Calculated with r2SCAN in the unnamed code: band gap and ionisation energy of 11 films that contain tin. Structures come from an earlier relaxation with PBE.

```
crystal               crystal structure              film  band gap (eV)  ionisation energy (eV)
Ge2Sn2C(010)                         Cm             7.9 Å           0.21                    4.47
Ge4Sn(100)                         C2/m  18.2 Å, H-capped           0.29                    4.46
Si4Ge2SnC3(11-20)                   R3m             3.5 Å           0.75                    4.82
Ge3Sn(11-20)                        R3m   8.5 Å, H-capped           0.90                    4.65
Si3Ge2Sn2C3(11-20)                  R3m             3.6 Å           0.91                    4.99
Cs2SnI6(111)                      Fm-3m             7.0 Å           0.97                    6.06
GeSn(110)                   zinc blende   6.6 Å, H-capped           1.10                    4.82
CdSnTe3(11-20)                      R3m             4.4 Å           1.32                    5.26
Mg2Zn3SnSe3S3(10-10)               P31m            18.1 Å           1.65                    4.98
SnO2(0001)                       P3_221            12.8 Å           1.91                    7.74
ZnSnO3(001)                        C2/m             7.6 Å           2.12                    8.03
```

2.12 eV for ZnSnO3(001) is the largest band gap listed. The smallest is 0.21 eV, for Ge2Sn2C(010). Sorting by ionisation energy brings out a trend. A higher ionisation energy generally means a larger band gap. Cs2SnI6(111) and Mg2Zn3SnSe3S3(10-10) go against this. Cs2SnI6(111) has the higher ionisation energy (6.06 eV against 4.98 eV), yet its band gap is smaller: 0.97 eV against 1.65 eV. Of the crystals listed, 6 contain germanium. For them the band gap averages 0.69 eV. The remaining crystals average 1.59 eV.